# Crystals of space group P-43m that contain sulfur and their computed density and lattice parameter a

The table below lists 10 crystals of space group P-43m that contain sulfur together with their density and lattice parameter a, all of which were calculated with MACE-MPA-0 in MACE.

| crystal | density (g/cm³) | a (Å) |
|---|---|---|
| Cu3AsS4 | 4.37 | 5.3081 |
| Zr3HfS8 | 4.71 | 6.2982 |
| Pa4S7O | 7.36 | 6.4044 |
| Zn4TeS3 | 4.46 | 5.6528 |
| Be3CuS4 | 2.92 | 4.9903 |
| CdHg3S4 | 6.50 | 5.9940 |
| KVCu3S4 | 3.54 | 5.7672 |
| MgCd3S4 | 3.99 | 5.8856 |
| Mg3ZnS4 | 2.47 | 5.6409 |
| ZnHg3S4 | 6.56 | 5.8617 |

Of all the crystals in the table, Pa4S7O has the largest lattice parameter a, at 6.4044 Å, whereas Be3CuS4 has the smallest lattice parameter a, at 4.9903 Å. Crystals with a higher density tend to have a larger lattice parameter a as well, although this is a tendency rather than a strict rule. Compare Cu3AsS4 with KVCu3S4: Cu3AsS4 has the higher density, 4.37 g/cm³ against 3.54 g/cm³, while its lattice parameter a of 5.3081 Å is smaller than the 5.7672 Å of KVCu3S4.